### A table of effective electron mass, density and mean nearest-neighbour distance for crystals of three elements

For 7 crystals of three elements, the effective electron mass, density and mean nearest-neighbour distance were calculated with revPBE+D3, using SIESTA 5.4.2, and are collected in the table below. Unlike the other columns, the mean atomic mass needs no calculation. The formula gives it.

| crystal | electron mass (mₑ) | mean atomic mass (u) | density (g/cm³) | mean nearest-neighbour distance (Å) |
|---|---|---|---|---|
| Li2AuCl3 (Cmcm) | 0.7 | 53 | 4.684 | 2.4630 |
| Al2SbAs (Cm) | 0.3 | 63 | 3.957 | 2.5285 |
| In4GeO8 (C2/m) | 0.2 | 51 | 6.158 | 2.0490 |
| Al4GeO8 (C2/m) | 0.4 | 24 | 3.910 | 1.8136 |
| ZnSiO3 (R32) | 0.3 | 28 | 5.149 | 1.8495 |
| NaInO2 (R-3m) | 0.3 | 42 | 5.394 | 2.3029 |
| GeSnO4 (I4_1md) | 0.1 | 43 | 6.199 | 1.9488 |

The effective electron mass and the density tend to move in opposite directions in this table. A crystal with a larger effective electron mass will most often have a lower density. A few may break the pattern. Not every pair follows the trend. For Li2AuCl3 the effective electron mass is 0.7 mₑ and the density is 4.684 g/cm³. For Al2SbAs they are 0.3 mₑ and 3.957 g/cm³. So Li2AuCl3 has the larger effective electron mass, but its density is higher. In this table, 3 crystals contain germanium. Their mean effective electron mass is 0.2 mₑ. The remaining crystals average 0.4 mₑ. In this set, Li2AuCl3 has the largest effective electron mass: 0.7 mₑ. GeSnO4 lies at the other end, with 0.1 mₑ.